Here I report calculated density of states near the Fermi level, distance to the site's neighbours and change in volume per atom for 9 point defects in crystals that contain oxygen. All values come from PBEsol calculations carried out in Quantum ESPRESSO 7.5.

```
crystal     crystal structure                      defect  DOS within 0.4 eV of the Fermi level (states/eV per atom)  mean distance to neighbours (Å)  change in volume (%)
Na2Ti2Sb2O             I4/mmm                      25% Mg                                                       0.51                            2.955                -3.183
Ag5Pb2O6                P-31m                      25% As                                                       0.09                            1.891                -2.980
ZrTiNO                    R3m                      25% Nb                                                       0.41                            2.216                 1.659
IrO2                 P4_2/mnm  Sb-doped, cell of 24 atoms                                                       0.42                            2.010                 1.851
TiCdAg2O4               P-3m1  Zr-doped, cell of 32 atoms                                                       0.70                            2.111                 2.797
CrO2                 P4_2/mnm  Sc-doped, cell of 24 atoms                                                       0.36                            2.041                 2.847
CuO                  wurtzite  Cl-doped, cell of 36 atoms                                                       1.03                            2.347                 2.979
RuO2                   rutile                    12.5% Bi                                                       0.63                            2.172                 5.341
Ba2ZrNbO6              P4/mmm                    16.7% Cl                                                       0.34                            2.489                17.986
```

The change in volume per atom ranges from -3.183 % for Na2Ti2Sb2O with 25% Mg to 17.986 % for Ba2ZrNbO6 with 16.7% Cl. Sorting the crystals by change in volume per atom reveals no clear pattern in the distance to the site's neighbours.